**Density of states near the Fermi level and change in volume per atom in point defects in crystals that contain titanium**

The table lists the density of states near the Fermi level and change in volume per atom of 12 point defects in crystals that contain titanium, all calculated with PBE in Quantum ESPRESSO 7.5.

| crystal | crystal structure | defect | DOS within 0.4 eV of the Fermi level (states/eV per atom) | change in volume (%) |
|---|---|---|---|---|
| NaTiO2 | R-3m | 25% Hf | 0.491 | 4.08 |
| TiZn3 | Cu3Au type | 25% Zr | 0.721 | 3.03 |
| Hf3TiC2N2 | P4mm | S-doped, cell of 32 atoms | 0.216 | 2.84 |
| Sc2TiAgN4 | P-6m2 | 25% C | 0.364 | 2.07 |
| TiNb2Mo5 | Cm | 20% Ta, −2.4% biaxial strain in the (001) plane | 0.797 | 1.61 |
| TiWN2 | P-6m2 | 25% C | 0.406 | 1.39 |
| Ti4C3N | Pm-3m | F-doped, cell of 32 atoms | 0.272 | 1.35 |
| Ti4CN3 | P4/mmm | B-doped, cell of 32 atoms | 0.337 | 1.04 |
| Ti2GeC | P6_3/mmc | 12.5% Al | 0.408 | 0.41 |
| TiAl4Cu | I-4m2 | Pt-doped, cell of 24 atoms | 0.425 | 0.24 |
| TiNb2C3 | P-3m1 | 16.7% N | 0.374 | -0.66 |
| TiAl | P4/mmm | 12.5% B | 0.802 | -4.35 |

The change in volume per atom is largest for NaTiO2 with 25% Hf and smallest for TiAl with 12.5% B: 4.08 % against -4.35 %. The density of states near the Fermi level does not follow the change in volume per atom in any clear way across these crystals.